For 13 point defects in crystals that contain arsenic I calculated the maximum gap near the Fermi level and distance to the site's neighbours with PBEsol, running the calculations in GPAW. The table lists the results.

| crystal | crystal structure | defect | max. gap near the Fermi level (eV) | mean distance to neighbours (Å) |
|---|---|---|---|---|
| Al6As5P | P3m1 | In-doped, cell of 36 atoms | 1.2 | 2.59 |
| Al2Ga3As5 | R3m | Ge-doped, cell of 30 atoms | 0.3 | 2.50 |
| Si3Ge3As2P4 | – | 25% S, sheet | 1.3 | 2.33 |
| Al3InAs4 | Cm | 8.33% Zn | 1.1 | 2.45 |
| NaAsF6 | R-3 | Mo-doped, cell of 32 atoms | 4.0 | 1.88 |
| Al2Ga2SbAs3 | P-4m2 | Si-doped, cell of 32 atoms | 0.6 | 2.45 |
| Ga3AlAs4 | P-43m | Sn-doped, cell of 32 atoms | 0.5 | 2.64 |
| Al3As2P | P3m1 | Ge-doped, +1.2% biaxial strain in the (0001) plane, cell of 24 atoms | 1.0 | 2.47 |
| AlAs | zinc blende | 12.5% Sn | 0.6 | 2.63 |
| AlGa2As3 | P3m1 | 4.17% Bi | 0.4 | 2.63 |
| SrInAs | P3m1 | 25% Na | 0.2 | 3.04 |
| Al5GaAs6 | Pmm2 | Sb-doped, cell of 24 atoms | 1.1 | 2.60 |
| GeAs | – | 8.33% Al, sheet | 1.3 | 2.51 |

Crystals with a larger distance to the site's neighbours mostly have a smaller maximum gap near the Fermi level. This does not hold for In-doped Al6As5P and Si-doped Al2Ga2SbAs3: In-doped Al6As5P has the larger distance to the site's neighbours of the two, 2.59 Å against 2.45 Å, and still the larger maximum gap near the Fermi level, 1.2 eV against 0.6 eV. In this table SrInAs with 25% Na reaches the largest distance to the site's neighbours, 3.04 Å, while Mo-doped NaAsF6 has the smallest distance to the site's neighbours, 1.88 Å.